Crystals of two elements and their density and band gap

I ran 14 crystals of two elements through SIESTA at the revPBE+D3(BJ) level. The table gives their density and band gap.

```json
[
  {"crystal": "BeO (wurtzite)", "density (g/cm³)": 3.01, "band gap (eV)": 7.62},
  {"crystal": "MgO (rock salt)", "density (g/cm³)": 3.57, "band gap (eV)": 4.77},
  {"crystal": "AlAs (zinc blende)", "density (g/cm³)": 3.72, "band gap (eV)": 1.55},
  {"crystal": "Al2O3 (R-3c)", "density (g/cm³)": 3.97, "band gap (eV)": 6.20},
  {"crystal": "ZnS (wurtzite)", "density (g/cm³)": 4.10, "band gap (eV)": 2.62},
  {"crystal": "MgSe (rock salt)", "density (g/cm³)": 4.27, "band gap (eV)": 2.03},
  {"crystal": "Cs2O (R-3m)", "density (g/cm³)": 4.60, "band gap (eV)": 1.16},
  {"crystal": "InP (zinc blende)", "density (g/cm³)": 4.73, "band gap (eV)": 0.87},
  {"crystal": "CdS (zinc blende)", "density (g/cm³)": 4.77, "band gap (eV)": 1.43},
  {"crystal": "CdS (wurtzite)", "density (g/cm³)": 4.79, "band gap (eV)": 1.51},
  {"crystal": "CdSe (zinc blende)", "density (g/cm³)": 5.51, "band gap (eV)": 0.83},
  {"crystal": "Sn3N4 (P6_3/m)", "density (g/cm³)": 5.70, "band gap (eV)": 0.00},
  {"crystal": "Ga2O3 (C2/m)", "density (g/cm³)": 5.72, "band gap (eV)": 2.03},
  {"crystal": "CdTe (zinc blende)", "density (g/cm³)": 5.75, "band gap (eV)": 0.94}
]
```

Of all these crystals, BeO has the largest band gap and Sn3N4 the smallest. The values are 7.62 eV and 0.00 eV. Crystals with a higher density mostly have a smaller band gap. It's a tendency, not a rule. It doesn't hold for every pair. Ga2O3 has a density of 5.72 g/cm³ and InP one of 4.73 g/cm³. Still, the band gap of Ga2O3 (2.03 eV) is larger than that of InP (0.87 eV).

Band gaps from revPBE+D3(BJ) are usually smaller than measured ones.